Using FLEUR MaX-R8.1 with revPBE, I obtained maximum atomic spin moment and density of states near the Fermi level for 15 crystals that contain iron. These are listed in the table. Before these calculations, I had relaxed the crystal structures with PBE.

| crystal | max. spin moment of an atom (μB) | DOS within 0.2 eV of the Fermi level (states/eV per atom) |
|---|---|---|
| MnFeCo6 (P4/mmm) | 2.61 | 1.36 |
| FeNiIr2 (P4/mmm) | 2.65 | 1.22 |
| Fe3Co2Ni (Cmmm) | 2.82 | 0.98 |
| LaFeSe3 (cubic perovskite) | 2.56 | 0.96 |
| Fe3Co2Pd (Cmmm) | 2.95 | 0.94 |
| Fe3Co2Pt (Cmmm) | 2.89 | 0.93 |
| Fe2CoNi (Cmmm) | 2.67 | 0.90 |
| Fe2Ni3Pt3 (Cmmm) | 3.17 | 0.78 |
| LaFeS3 (cubic perovskite) | 2.48 | 0.74 |
| MnFe3Co2 (Cmmm) | 2.66 | 0.74 |
| Cr3Fe3Sn2 (P-6m2) | 2.25 | 0.69 |
| FeCo (CsCl type) | 2.84 | 0.67 |
| Fe3NiPdPt (Pmm2) | 2.97 | 0.59 |
| Fe3W3Sn2 (P-6m2) | 2.37 | 0.49 |
| Ba2TaFeO6 (P4/mmm) | 3.61 | 0.23 |

I find the largest maximum atomic spin moment for Ba2TaFeO6 (3.61 μB) and the smallest for Cr3Fe3Sn2 (2.25 μB). Comparing the density of states near the Fermi level with the maximum atomic spin moment, I find no consistent pattern. Among the entries, 3 crystals contain platinum. Their mean maximum atomic spin moment comes to 3.01 μB, while the remaining crystals give 2.71 μB. The series Fe3Co2Ni 2.82 μB, Fe3Co2Pd 2.95 μB, Fe3Co2Pt 2.89 μB shows no steady trend of the maximum atomic spin moment down the group.